For 13 crystals of three elements, density, mean nearest-neighbour distance and formation energy were calculated with OFR2 in VASP, and the table gives the results. Mean atomic masses come from the formulas, not from the calculations.

| crystal | structure | density (g/cm³) | mean nearest-neighbour distance (Å) | formation energy (eV/atom) | mean atomic mass (u) |
|---|---|---|---|---|---|
| YVO4 | I4_1/a | 4.8 | 1.8293 | −3.139 | 34.0 |
| Ge2N2O | Cmc2_1 | 4.6 | 1.7938 | −0.632 | 37.9 |
| Al2AsP | P-6m2 | 3.9 | 2.5575 | −0.339 | 40.0 |
| LiTaO3 | R3c | 7.5 | 1.9402 | −2.779 | 47.2 |
| Ti2InN | P6_3/mmc | 6.6 | 2.3061 | −1.232 | 56.1 |
| MgSn2P2 | R-3m | 4.9 | 2.6772 | −0.244 | 64.7 |
| Mo2AsN | Pmm2 | 8.9 | 2.3229 | −0.191 | 70.2 |
| Mo2AsP | Pmm2 | 8.1 | 2.4838 | −0.458 | 74.4 |
| GaInAs2 | P3m1 | 5.5 | 2.5132 | −0.312 | 83.6 |
| Hf2InC | P6_3/mmc | 11.6 | 2.4711 | −0.836 | 121.0 |
| MgSn2Bi2 | R-3m | 7.8 | 3.0384 | −0.008 | 135.9 |
| InAuSn | half-Heusler | 10.0 | 2.8555 | −0.195 | 143.5 |
| Ta2RuW | Heusler | 16.7 | 2.7523 | −0.281 | 161.7 |

Formation energy ranges from −3.139 eV/atom for YVO4 to −0.008 eV/atom for MgSn2Bi2. Where the formation energy is higher, the mean nearest-neighbour distance is mostly larger too. The tendency fails for Mo2AsN and Al2AsP: formation energy −0.191 eV/atom against −0.339 eV/atom, mean nearest-neighbour distance 2.3229 Å against 2.5575 Å. The crystal with the higher formation energy, Mo2AsN, has the smaller mean nearest-neighbour distance. Split by whether they contain oxygen, the crystals give mean formation energies of −2.183 eV/atom for the 3 that do and −0.410 eV/atom for the others.